Values of lattice parameter a and density of states near the Fermi level for crystals of space group P4/nmm

This table lists the lattice parameter a and density of states near the Fermi level of 12 crystals of space group P4/nmm, calculated with AM05 in SIESTA.

```
crystal   a (Å)  DOS within 0.2 eV of the Fermi level (states/eV per atom)
ZrCuSi2  3.6793                                                       0.40
AlCu2    3.5869                                                       0.36
MoSiAs   3.4432                                                       0.57
InCu2    3.7873                                                       0.37
ZrAg     3.4350                                                       0.55
Cu2Ag    3.5723                                                       0.31
ZrCu     3.2384                                                       0.58
AgMo     3.2427                                                       0.77
NbSiAs   3.4806                                                       0.20
Cu2Sn    3.8606                                                       0.31
TiAg     3.2207                                                       0.55
TiCu     3.0642                                                       0.60
```

At 0.77 states/eV per atom, the density of states near the Fermi level of AgMo is the highest density of states near the Fermi level here. The lowest density of states near the Fermi level is that of NbSiAs, at 0.20 states/eV per atom. In most cases, the crystals with a higher density of states near the Fermi level show a smaller lattice parameter a. Not every pair fits. The density of states near the Fermi level of InCu2 is higher than that of NbSiAs (0.37 states/eV per atom against 0.20 states/eV per atom), and still the lattice parameter a of InCu2 is larger (3.7873 Å against 3.4806 Å).